Survey of volume per atom, density and density of states near the Fermi level in crystals of space group C2/m

This table brings together the volume per atom, density and density of states near the Fermi level of 10 crystals of space group C2/m. The numbers come from calculations with PBE in VASP. The column with the mean atomic mass needs no calculation, since it follows from the chemical formula.

| crystal | volume per atom (Å³) | density (g/cm³) | DOS within 0.2 eV of the Fermi level (states/eV per atom) | mean atomic mass (u) |
|---|---|---|---|---|
| Fe4Ni | 11.6 | 8.1 | 0.9 | 56.4 |
| CoIr | 12.8 | 16.3 | 1.3 | 125.6 |
| Hf5C2N3 | 12.0 | 13.2 | 0.2 | 95.8 |
| CuInS2 | 18.3 | 5.5 | 0.3 | 60.6 |
| Hf2CN | 12.1 | 13.1 | 0.2 | 95.7 |
| Co2Ru | 11.9 | 10.2 | 1.6 | 73.0 |
| Al3Ga | 16.9 | 3.7 | 0.4 | 37.7 |
| WP2 | 14.8 | 9.2 | 0.3 | 81.9 |
| Zr4Nb2N3 | 15.1 | 7.2 | 0.7 | 65.9 |
| FeCo2Se4 | 16.6 | 7.0 | 0.6 | 69.9 |

There is a general tendency for a larger volume per atom to come with a lower density, with some exceptions. Compare CoIr with Fe4Ni: the volume per atom is larger for CoIr (12.8 Å³ against 11.6 Å³), while the density is higher (16.3 g/cm³ against 8.1 g/cm³). The mean atomic mass of CoIr is 125.6 u, compared with 56.4 u for Fe4Ni. That heavier average is why CoIr ends up denser, despite its larger volume per atom. The largest volume per atom belongs to CuInS2 and the smallest volume per atom to Fe4Ni, with 18.3 Å³ and 11.6 Å³ respectively. Since PBE usually gives slightly larger volumes than measured, the densities it gives are slightly too low.